For 15 crystals of space group Cmmm that contain oxygen, the Debye temperature and minimum optical phonon frequency were calculated with SevenNet-0 using SevenNet. The results are tabulated below. The mean atomic mass in the table was not a calculated result but followed from the formula.

```
crystal    mean atomic mass (u)  elastic Debye temperature (K)  min. optical phonon at Γ (cm⁻¹)
Zn2PbO4                      57                            338                             65.1
GePbO4                       57                            404                            107.8
LuTaO4                       70                            421                            -29.9
Nb2IrRuO8                    51                            423                            -65.1
La3NbO7                      57                            428                            -72.8
LuNbO4                       55                            455                           -105.6
Hf3NbO8                      63                            479                           -175.8
Y3NbO7                       43                            524                           -173.2
HfGeO4                       53                            548                            133.3
HfGe2SnO8                    48                            570                             97.7
GeSnO4                       43                            583                            133.5
ZrGeO4                       38                            618                            134.9
SiGe2SnO8                    35                            683                            154.1
TiGeO4                       31                            705                            113.2
SiGeO4                       27                            873                            200.9
```

SiGeO4 had the highest Debye temperature, at 873 K, and Zn2PbO4 the lowest, at 338 K. In general, the mean atomic mass was lower where the Debye temperature was higher. An exception appeared between Hf3NbO8 and Nb2IrRuO8. The Debye temperature was 479 K for Hf3NbO8 and 423 K for Nb2IrRuO8, but the mean atomic mass was 63 u and 51 u, so the mean atomic mass of Hf3NbO8 was higher. LuTaO4 and Zn2PbO4 formed a further exception. LuTaO4 had the higher Debye temperature (421 K against 338 K), yet its mean atomic mass was higher (70 u against 57 u). With an almost equal Debye temperature, at 421 K and 423 K, LuTaO4 and Nb2IrRuO8 still differed in the mean atomic mass, at 70 u and 51 u. Averaged over the 8 crystals that contain germanium, the Debye temperature was 623 K, against 438 K for the rest. The series TiGeO4 705 K, ZrGeO4 618 K, HfGeO4 548 K differed in one element only, taken down a group, and the Debye temperature dropped at each step.

A negative frequency in the table marked an imaginary phonon mode and meant that the structure, as computed, was not stable.